# The change in volume per atom and distance to the site's neighbours of point defects in crystals that contain ruthenium

For 12 point defects in crystals that contain ruthenium, the change in volume per atom and distance to the site's neighbours were calculated with PBEsol in Quantum ESPRESSO 7.5, and the results are collected in the following table.

```
crystal	crystal structure	defect	change in volume (%)	mean distance to neighbours (Å)
RuBiO3	R3c	Sn-doped, cell of 30 atoms	-1.28	2.29
Ir3Ru7	P3m1	4.76% Mn	-0.63	2.64
SrRuO3	Imma	16.7% N	-0.46	1.78
InRu	CsCl type	Sc-doped, cell of 32 atoms	-0.05	2.78
TaAlRu2	P4/mmm	Ir-doped, cell of 32 atoms	0.06	2.84
IrRu3	P3m1	16.7% Pt	0.33	2.72
PdRuSi4	R-3m	3.57% As	0.64	2.72
RhRu9	P-6m2	11.1% Pd	0.95	2.72
LaRu3Si2	P6/mmm	8.33% Sb	1.61	2.61
LaRu2Si2	I4/mmm	10% Sb	2.36	2.56
NbRuO4	Cmmm	Cl-doped, cell of 24 atoms	2.80	2.43
RuWO5	Amm2	20% F	3.40	2.10
```

When the entries are compared, no systematic connection is found between the distance to the site's neighbours and the change in volume per atom.